This table gives calculated values of the mean nearest-neighbour distance and surface energy for 18 films that contain cobalt. The calculations used MACE-MPA-0 as implemented in MACE 0.3.16.

```
crystal,crystal structure,film,mean nearest-neighbour distance (Å),surface energy (J/m²)
CoNiPt2(110),Pmmm,4.3 Å,2.57,1.7
Al2CoAg(110),P4/mmm,8.0 Å,2.51,1.3
CoNiRu(010),Pmm2,12.5 Å,2.47,2.5
Al2CoNi(001),Cmcm,4.1 Å,2.46,1.9
FeCoNi(001),P2/m,12.2 Å,2.46,2.3
GaCo(110),CsCl type,10.2 Å,2.46,1.5
CoNi2Pd(010),C2/m,6.5 Å,2.44,2.0
LiCoAs(100),P4/nmm,5.6 Å,2.42,1.1
Co2NiPd(11-20),R-3m,6.4 Å,2.41,2.0
TiCoCu2(110),P4mm,8.6 Å,2.41,1.6
Co3Ge2(11-20),P-6m2,7.9 Å,2.35,1.4
CoNiSiGe(100),P2_1,13.7 Å,2.35,1.0
VCoSi(110),half-Heusler,15.3 Å,2.32,2.1
CoAs(010),Pnma,3.5 Å,2.32,0.8
V3Co2RuSi3(100),Imm2,5.8 Å,2.29,1.6
CoNiS2(10-10),P-3m1,5.8 Å,2.27,0.4
CoNiB(010),Ima2,7.4 Å,2.03,3.1
CoNiB2(100),Pmn2_1,7.4 Å,1.94,2.6
```

No consistent pattern links the mean nearest-neighbour distance to the surface energy in these data. For V3Co2RuSi3(100) the mean nearest-neighbour distance is 2.29 Å and for CoNiS2(10-10) it is 2.27 Å, almost the same. Their surface energy, at 1.6 J/m² and 0.4 J/m², is clearly different.